Below you will find formation energy, volume per atom and maximum atomic spin moment of 11 crystals that contain manganese. The numbers come from PBE calculations run in VASP 6.6.1.

| crystal | formation energy (eV/atom) | volume per atom (Å³) | max. spin moment of an atom (μB) |
|---|---|---|---|
| Mn11Rh3Ir (Fm-3m) | 0.30 | 14.6 | 3.42 |
| MnMoSn2Pb2 (C222) | 0.18 | 22.2 | 3.23 |
| Mn3In10Cu (P6_3/mmc) | 0.13 | 21.7 | 3.41 |
| La2Lu4Mn23 (Imm2) | 0.06 | 14.9 | 2.77 |
| Mn21In2B6 (Fm-3m) | -0.10 | 10.6 | 2.20 |
| Rb2Mn3GeAs4 (C222) | -0.29 | 24.8 | 3.65 |
| LaMnPd (Pnma) | -0.31 | 22.3 | 3.81 |
| Ti4Mn2Si2Ge3 (Ibam) | -0.40 | 15.5 | 3.00 |
| Mn6TeSe5 (R32) | -0.41 | 19.9 | 4.04 |
| Ta4Mn4Si7 (I4/mmm) | -0.52 | 13.5 | 1.15 |
| ZrHfMn2Si2 (P-62m) | -0.68 | 15.4 | 1.95 |

Mn6TeSe5 comes out on top for maximum atomic spin moment with 4.04 μB, while Ta4Mn4Si7 sits at the bottom with 1.15 μB. Sorting by maximum atomic spin moment mostly sorts by volume per atom as well: crystals with a larger maximum atomic spin moment generally show a larger volume per atom.

The trend breaks for Mn11Rh3Ir and Ti4Mn2Si2Ge3. With 3.42 μB against 3.00 μB, the maximum atomic spin moment of Mn11Rh3Ir is larger, while its volume per atom of 14.6 Å³ is smaller than the 15.5 Å³ of Ti4Mn2Si2Ge3. For Mn11Rh3Ir and Mn3In10Cu the maximum atomic spin moment is almost equal (3.42 μB vs. 3.41 μB), whereas the volume per atom is clearly different (14.6 Å³ vs. 21.7 Å³). For maximum atomic spin moment, the mean is 2.03 μB across the 3 crystals that contain silicon and 3.32 μB across the others.